Below are the densities of states near the Fermi level of 7 crystals of three elements. They were calculated with PBE+SOC. The program was FLEUR MaX-R8.1. The crystal structures had been relaxed beforehand with a different method, r2SCAN. The column for mean atomic mass needs no calculation. It is taken from the chemical formula.

| crystal | DOS within 0.2 eV of the Fermi level (states/eV per atom) | mean atomic mass (u) |
|---|---|---|
| InAg2Au (P4/mmm) | 0.288 | 132 |
| GaInAg2 (P4/mmm) | 0.336 | 100 |
| InAg2Ge (P4/mmm) | 0.339 | 101 |
| InAg2Sn (P4/mmm) | 0.340 | 112 |
| Ti5C2N3 (C2/m) | 0.348 | 31 |
| Nb5C2N3 (C2/m) | 0.429 | 53 |
| RuMoN2 (R-3m) | 0.719 | 56 |

The density of states near the Fermi level ranges from 0.288 states/eV per atom for InAg2Au to 0.719 states/eV per atom for RuMoN2. Where the density of states near the Fermi level is higher, the mean atomic mass is usually lower. Compare InAg2Sn with GaInAg2. The density of states near the Fermi level is higher for InAg2Sn (0.340 states/eV per atom against 0.336 states/eV per atom). The mean atomic mass is higher for InAg2Sn (112 u against 100 u). This runs against the tendency. Consider the 4 crystals that contain indium. Their density of states near the Fermi level has a mean of 0.326 states/eV per atom. The other crystals have a mean density of states near the Fermi level of 0.499 states/eV per atom.